## Calculated mean nearest-neighbour distance and elastic constant C44 of crystals of three elements

The table lists the mean nearest-neighbour distance and elastic constant C44 of 7 crystals of three elements, calculated with PET-MAD-S 1.6 in UPET 0.3.1.

```
crystal	structure	mean nearest-neighbour distance (Å)	C44 (GPa)
TiVC2	P-4m2	1.9765	88
Sc3InN4	R-3m	2.2500	118
Al2SbP	P-4m2	2.4809	46
Al4Cu3Pt	P4/mmm	2.5901	90
ZnSiSb2	I-42d	2.6037	40
KTe2Se6	R-3m	2.7215	0
Ag4SbAs	P4mm	2.7638	1
```

At the two ends of the range in elastic constant C44 stand Sc3InN4, with 118 GPa, and KTe2Se6, with 0 GPa. Crystals with a larger mean nearest-neighbour distance tend to have a lower elastic constant C44. Compare Sc3InN4 and TiVC2. The mean nearest-neighbour distance is larger for Sc3InN4 (2.2500 Å) than for TiVC2 (1.9765 Å), while the elastic constant C44 is higher for Sc3InN4 (118 GPa) than for TiVC2 (88 GPa). Dividing the table by whether the crystals contain antimony gives 3 crystals with a mean elastic constant C44 of 29 GPa and a remainder with a mean of 74 GPa. Al4Cu3Pt and ZnSiSb2 have nearly the same mean nearest-neighbour distance, 2.5901 Å and 2.6037 Å, but clearly different elastic constants C44, 90 GPa and 40 GPa.